Computed formation energy, volume per atom, effective electron mass and band gap for a set of crystals that contain gallium

This table summarises the formation energy, volume per atom, effective electron mass and band gap of 15 crystals that contain gallium. Each value comes from an r2SCAN calculation run in VASP 6.6.1.

| crystal | structure | formation energy (eV/atom) | volume per atom (Å³) | electron mass (mₑ) | band gap (eV) |
|---|---|---|---|---|---|
| Al2Ga3InAs6 | Pm | -0.487 | 23.68 | 0.077 | 1.0 |
| Ga6SbAs2P3 | Cm | -0.415 | 22.35 | 0.084 | 0.8 |
| GaInHgTe4 | I-4 | -0.383 | 34.13 | 0.104 | 0.8 |
| Al2GaAg3Se6 | C2 | -0.638 | 24.63 | 0.137 | 0.9 |
| Ga3In2P5 | R3m | -0.421 | 22.39 | 0.154 | 1.2 |
| GaInO3 | R-3c | -1.875 | 10.79 | 0.202 | 2.1 |
| Ga7As3P4 | R3m | -0.485 | 21.28 | 0.204 | 1.4 |
| GaIn3Cd2S8 | C2 | -0.759 | 25.24 | 0.226 | 1.4 |
| ScAl2Ga2InN6 | Cm | -1.048 | 12.23 | 0.249 | 2.4 |
| GaAgO2 | P3m1 | -1.389 | 11.61 | 0.253 | 1.0 |
| Al3GaCd2S8 | C2 | -1.089 | 22.71 | 0.270 | 3.1 |
| Al2Ga3In2BP8 | Pm | -0.409 | 20.36 | 0.349 | 1.0 |
| Al2Ga2InP5 | R3m | -0.556 | 21.39 | 0.369 | 1.6 |
| Sc5GaN6 | P-6m2 | -1.775 | 13.11 | 0.565 | 1.4 |
| Ga3Fe | P4_2/mnm | -0.115 | 15.52 | 0.948 | 0.6 |

Sorting the table by band gap shows the formation energy generally decreasing, with some exceptions. For Al2Ga2InP5 and GaAgO2 the pattern is reversed: Al2Ga2InP5 has the larger band gap (1.6 eV vs 1.0 eV) but the higher formation energy (-0.556 eV/atom vs -1.389 eV/atom).